Poisson's ratio and mean nearest-neighbour distance calculated for elemental crystals

The Poisson's ratio and mean nearest-neighbour distance of 6 elemental crystals, calculated at the rev-vdW-DF2 level with Quantum ESPRESSO, are listed in the table.

| crystal | structure | Poisson's ratio | mean nearest-neighbour distance (Å) |
|---|---|---|---|
| Se | P3_121 | 0.2324 | 2.45 |
| C | diamond | 0.0742 | 1.55 |
| Se | R-3 | 0.1978 | 2.43 |
| Se | P3_221 | 0.2323 | 2.45 |
| C | R-3m | 0.2068 | 1.43 |
| Au | fcc | 0.4372 | 2.92 |

A larger mean nearest-neighbour distance is generally accompanied by a higher Poisson's ratio, although the trend is not strict. One counterexample is found in C (diamond), whose mean nearest-neighbour distance is larger than that of C (R-3m) (1.55 Å against 1.43 Å) while its Poisson's ratio is lower (0.0742 against 0.2068). The highest Poisson's ratio is found for Au (0.4372), the lowest for C (diamond) (0.0742).